# Calculated defect formation energy, gap between filled and empty levels and maximum shift of a host atom for point defects in crystals that contain tin

The defect formation energy, gap between filled and empty levels and maximum shift of a host atom shown here were calculated for 6 point defects in crystals that contain tin with VASP at the r2SCAN+D3(BJ) level.

| crystal | crystal structure | defect | defect formation energy (eV) | gap between filled and empty levels (eV) | max. shift of a host atom (Å) |
|---|---|---|---|---|---|
| HfSnS4 | P-3m1 | Sn vacancy, cell of 23 atoms | 3.8 | 1.2 | 1.034 |
| MgSn3O4 | Pmm2 | O vacancy (next to 2 Mg and 2 Sn), cell of 31 atoms | 5.3 | 0.0 | 0.140 |
| BaSnF4 | P4/nmm | Sn vacancy, cell of 23 atoms | 2.2 | 4.0 | 2.194 |
| SnSeS | P6_3mc | H interstitial, cell of 25 atoms | 0.6 | 0.0 | 0.281 |
| SnSe2 | CdI2 type | Se vacancy, cell of 26 atoms | 2.0 | 0.0 | 0.191 |
| Sn2SeS3 | P3m1 | Kr interstitial, cell of 25 atoms | 2.8 | 1.0 | 0.519 |

At 2.194 Å, the maximum shift of a host atom of the Sn vacancy in BaSnF4 is the largest in the table. At 0.140 Å, that of the O vacancy in MgSn3O4 is the smallest. Maximum shift of a host atom and gap between filled and empty levels mostly change together, with larger maximum shifts of a host atom going along with larger gaps between filled and empty levels.

The defects are neutral, and their energies are for atoms exchanged with the pure elements.